# The formation energy, minimum direct gap and volume per atom of crystals that contain sulfur

In this section we turn to 15 crystals that contain sulfur, whose formation energy, minimum direct gap and volume per atom were calculated with LDA using SIESTA and are set out in the table below. The mean atomic mass in the table is not a result of the calculations but follows directly from the chemical formula. LDA usually gives volumes slightly smaller than measured ones, and therefore densities that are slightly too high.

```
crystal	structure	mean atomic mass (u)	formation energy (eV/atom)	minimum direct gap (eV)	volume per atom (Å³)
ZrSn2S6	P-3m1	58	-0.95	1.3	21.5
As4Te3S3	R3m	78	-0.16	0.2	23.1
Al2Ga5InS8	P3m1	48	-0.87	1.5	21.1
MgHgS2	R3m	72	-0.95	0.8	23.5
W4TeSe5S2	P3m1	110	-0.58	0.6	19.5
Mg2Sn2SeS3	Cm	58	-1.00	0.6	21.4
GeBiSbS4	R3m	76	-0.44	0.2	22.5
Pb3TeSeS	P3m1	143	-0.57	0.4	28.6
Pb3SO6	Cmcm	75	-1.53	2.3	17.1
Ga2Au2TeS3	C2	95	-0.34	1.0	22.2
Mo4TeSe5S2	P3m1	81	-0.73	0.5	19.5
Pb3SeS2	P-3m1	127	-0.67	0.2	26.3
Sc2SeS2	P-3m1	47	-1.64	1.4	25.7
MgPbS2	P3m1	74	-0.91	1.4	27.5
Mo2Se3S	P3m1	77	-0.81	1.3	18.8
```

A tendency can be seen between the two properties, in that a higher formation energy usually comes with a smaller minimum direct gap. The tendency does not hold everywhere. Compared with Mg2Sn2SeS3, Al2Ga5InS8 has the higher formation energy (−0.87 eV/atom against −1.00 eV/atom) but a minimum direct gap that is larger, 1.5 eV against 0.6 eV. Grouping the crystals shows a mean minimum direct gap of 0.5 eV for the 5 that contain tellurium, set against 1.1 eV for all the others.